For 11 crystals of space group Fm-3m we calculated the band gap, effective electron mass and effective hole mass with PBE, using CP2K. The results are collected in the table below. Keep in mind that the geometries come from an earlier relaxation with PBEsol. The mean atomic mass follows from the formula, so it does not depend on the method used.

| crystal | band gap (eV) | electron mass (mₑ) | hole mass (mₑ) | mean atomic mass (u) |
|---|---|---|---|---|
| LaYSc2O6 | 2.49 | 0.51 | 0.710 | 41.4 |
| LaLuAl2O6 | 3.22 | 0.45 | 0.775 | 46.4 |
| Sr2ZrHfO6 | 3.62 | 0.49 | 1.236 | 54.1 |
| Ca6TiO8 | 3.50 | 1.31 | 1.193 | 27.8 |
| LaYGa2O6 | 2.95 | 0.48 | 0.789 | 46.3 |
| BaTi2PbO6 | 1.77 | 0.60 | 0.849 | 53.6 |
| Cs3Sb | 0.97 | 0.17 | 0.652 | 130.1 |
| Ba2ZrHfO6 | 3.34 | 0.46 | 1.145 | 64.0 |
| Sr2HfSnO6 | 4.10 | 0.36 | 1.218 | 56.8 |
| Ca6HfO8 | 4.16 | 0.66 | 1.233 | 36.5 |
| Ba2YNbO6 | 3.01 | 0.62 | 1.310 | 55.2 |

Sorting by effective electron mass and by mean atomic mass gives broadly opposite orders, since crystals with a larger effective electron mass tend to have a lower mean atomic mass. Ba2YNbO6 and LaYGa2O6 go against this tendency. The effective electron mass of Ba2YNbO6 (0.62 mₑ) is larger than that of LaYGa2O6 (0.48 mₑ), yet its mean atomic mass (55.2 u) is higher than the mean atomic mass of LaYGa2O6 (46.3 u).

Sr2ZrHfO6 and LaLuAl2O6 are a further exception. The effective electron mass is larger for Sr2ZrHfO6 (0.49 mₑ) than for LaLuAl2O6 (0.45 mₑ), but the mean atomic mass does not follow, since 54.1 u for Sr2ZrHfO6 is higher than 46.4 u for LaLuAl2O6. The largest effective electron mass in the table belongs to Ca6TiO8, and the smallest effective electron mass belongs to Cs3Sb.